Density of states near the Fermi level and volume per atom calculated for crystals that contain titanium

For this part of the report, 8 crystals that contain titanium were calculated with PBEsol in the unnamed code, and their density of states near the Fermi level and volume per atom are given in the table. The mean atomic mass followed from the formula and was therefore not one of the calculated results.

```
crystal         mean atomic mass (u)  DOS within 0.2 eV of the Fermi level (states/eV per atom)  volume per atom (Å³)
TiNbVN3 (I4mm)                  39.0                                                        0.6                  9.51
TiCdNi (P-62m)                  73.0                                                        1.0                 14.91
ZrTiWSi6 (P2)                   54.6                                                        0.3                 14.37
TiGe2 (Fddd)                    64.4                                                        0.4                 15.49
TiNbMo2 (Cmmm)                  83.2                                                        1.0                 15.85
TiMoC2 (P3m1)                   42.0                                                        0.5                 11.53
TiRh7 (Fm-3m)                   96.0                                                        0.9                 13.59
TiMnB (Fmmm)                    37.9                                                        0.8                 10.00
```

TiNbMo2 had the largest volume per atom of all the crystals, 15.85 Å³, whereas the volume per atom of TiNbVN3 was the smallest, 9.51 Å³. Crystals with a larger volume per atom tended to have a higher mean atomic mass as well. This did not hold for TiGe2 and TiRh7. The volume per atom of TiGe2 was larger, 15.49 Å³ against 13.59 Å³, yet its mean atomic mass was lower, 64.4 u against 96.0 u.